### The electron affinity, minimum direct gap, ionisation energy and surface energy of films that contain nitrogen

For 15 films that contain nitrogen, the electron affinity, minimum direct gap, ionisation energy and surface energy were calculated with PBEsol, using VASP 6.6.1. The table collects the results.

| crystal | crystal structure | film | electron affinity (eV) | minimum direct gap (eV) | ionisation energy (eV) | surface energy (J/m²) |
|---|---|---|---|---|---|---|
| ZnSiN2(010) | Pna2_1 | 9.4 Å | 3.613 | 2.70 | 6.122 | 2.19 |
| Al3P2N(11-20) | P3m1 | 7.2 Å | 4.043 | 1.63 | 5.548 | 0.58 |
| GaInN2(100) | Pmn2_1 | 10.0 Å | 4.681 | 0.85 | 5.513 | 1.41 |
| Al2In2PN3(010) | Cm | 7.0 Å | 4.409 | 1.06 | 5.473 | 1.03 |
| Al2GaP2N(100) | Imm2 | 3.6 Å | 4.166 | 1.23 | 5.393 | 0.81 |
| YAl4N5(100) | C2/m | 13.0 Å | 5.111 | 0.66 | 5.263 | 2.66 |
| AlGaPN(010) | Cm | 5.2 Å | 3.991 | 1.24 | 5.230 | 1.03 |
| Na2LiN3O6(010) | Imm2 | 5.1 Å | 2.748 | 2.48 | 5.084 | 0.22 |
| Au4IN(100) | I-4m2 | 7.2 Å | 3.878 | 0.98 | 4.431 | 0.06 |
| Sc3Al2N5(100) | C2/m | 17.6 Å | 3.211 | 0.89 | 4.050 | 3.09 |
| YSc4N5(110) | I4/m | 15.3 Å | 3.657 | 0.27 | 3.883 | 1.98 |
| LiZnN(110) | half-Heusler | 8.6 Å | 3.231 | 0.63 | 3.859 | 1.17 |
| Y4InN5(010) | Immm | 7.3 Å | 2.780 | 0.86 | 3.522 | 1.07 |
| LiMgN(101) | P4_2/mmc | 8.6 Å | 2.089 | 1.16 | 3.251 | 0.79 |
| Ba3GaN3(0001) | P6_3/m | 8.5 Å | 2.364 | 0.74 | 2.958 | 0.43 |

There is a tendency for the electron affinity to be larger in crystals whose ionisation energy is higher. Compare ZnSiN2(010) with YAl4N5(100): a higher ionisation energy for ZnSiN2(010) (6.122 eV against 5.263 eV) comes with a smaller electron affinity (3.613 eV against 5.111 eV). The ionisation energy ranges from 2.958 eV for Ba3GaN3(0001) to 6.122 eV for ZnSiN2(010).